# Table of transverse speed of sound and density for crystals that contain silicon

Calculations with LDA, performed in CP2K, yield the transverse speed of sound and density of the 8 crystals that contain silicon listed below.

```
crystal           transverse speed of sound (km/s)  density (g/cm³)
SiCO4 (F-43m)                                  5.5              2.2
Si7Ge (P-43m)                                  4.8              2.8
Si7Sn (P-43m)                                  4.3              3.1
Si2SnC (I-42d)                                 4.1              4.8
Si5GeSn2 (P-42m)                               3.5              4.1
SiGe2Sn (P-4m2)                                3.0              5.1
ZrSiTe (P4/nmm)                                2.7              6.7
SiSe2 (P3_221)                                 1.7              4.3
```

The highest density in the table belongs to ZrSiTe, with 6.7 g/cm³, and the lowest to SiCO4, with 2.2 g/cm³. Crystals with a higher transverse speed of sound tend to have a lower density. A counterexample is provided by SiGe2Sn and SiSe2. The transverse speed of sound is 3.0 km/s for SiGe2Sn and 1.7 km/s for SiSe2, so that of SiGe2Sn is higher. The density is 5.1 g/cm³ for SiGe2Sn and 4.3 g/cm³ for SiSe2, so that of SiGe2Sn is higher.